# Calculated density, Debye temperature and elastic constant C12 of crystals that contain zirconium

The table below lists the density, Debye temperature and elastic constant C12 of 14 crystals that contain zirconium, all of which were calculated with MACE-MPA-0 in MACE.

<table>
<tr><th>crystal</th><th>structure</th><th>density (g/cm³)</th><th>elastic Debye temperature (K)</th><th>C12 (GPa)</th></tr>
<tr><td>ZrCrCN</td><td>P4/mmm</td><td>6.59</td><td>713</td><td>191.0</td></tr>
<tr><td>ZrPtGe</td><td>half-Heusler</td><td>10.03</td><td>291</td><td>139.3</td></tr>
<tr><td>La4ZrSi2O12</td><td>R-3</td><td>6.51</td><td>458</td><td>133.0</td></tr>
<tr><td>Zr8O13</td><td>R-3</td><td>5.09</td><td>330</td><td>125.6</td></tr>
<tr><td>MgZrN2</td><td>P3m1</td><td>4.56</td><td>536</td><td>125.5</td></tr>
<tr><td>ZrIn3N4</td><td>Pm-3m</td><td>7.77</td><td>422</td><td>119.8</td></tr>
<tr><td>ZrO2</td><td>I4_1/amd</td><td>4.55</td><td>347</td><td>105.4</td></tr>
<tr><td>ZrZnSi</td><td>P-62m</td><td>6.07</td><td>401</td><td>87.1</td></tr>
<tr><td>ZrRu2W</td><td>P4/mmm</td><td>11.96</td><td>310</td><td>76.5</td></tr>
<tr><td>Zr5Bi3Sb</td><td>P6_3/mcm</td><td>9.51</td><td>261</td><td>73.4</td></tr>
<tr><td>ZrHgS3</td><td>R-3c</td><td>5.50</td><td>249</td><td>64.0</td></tr>
<tr><td>ZrSn3S8</td><td>R-3m</td><td>4.03</td><td>270</td><td>22.8</td></tr>
<tr><td>CaZrSb2</td><td>R-3m</td><td>5.50</td><td>260</td><td>20.1</td></tr>
<tr><td>CaZrPI</td><td>R3m</td><td>4.77</td><td>258</td><td>16.4</td></tr>
</table>

As the Debye temperature becomes higher, the elastic constant C12 generally becomes higher as well, though a few crystals may depart from this pattern. The comparison between ZrIn3N4 and ZrPtGe runs the other way. Although the Debye temperature of ZrIn3N4 is higher, at 422 K against 291 K, its elastic constant C12 is lower, at 119.8 GPa against 139.3 GPa.

ZrZnSi and Zr8O13 form a further exception: ZrZnSi has the higher Debye temperature of the two (401 K against 330 K), yet its elastic constant C12 of 87.1 GPa is lower than the 125.6 GPa of Zr8O13. The highest elastic constant C12 in the table belongs to ZrCrCN (191.0 GPa), and the lowest to CaZrPI (16.4 GPa).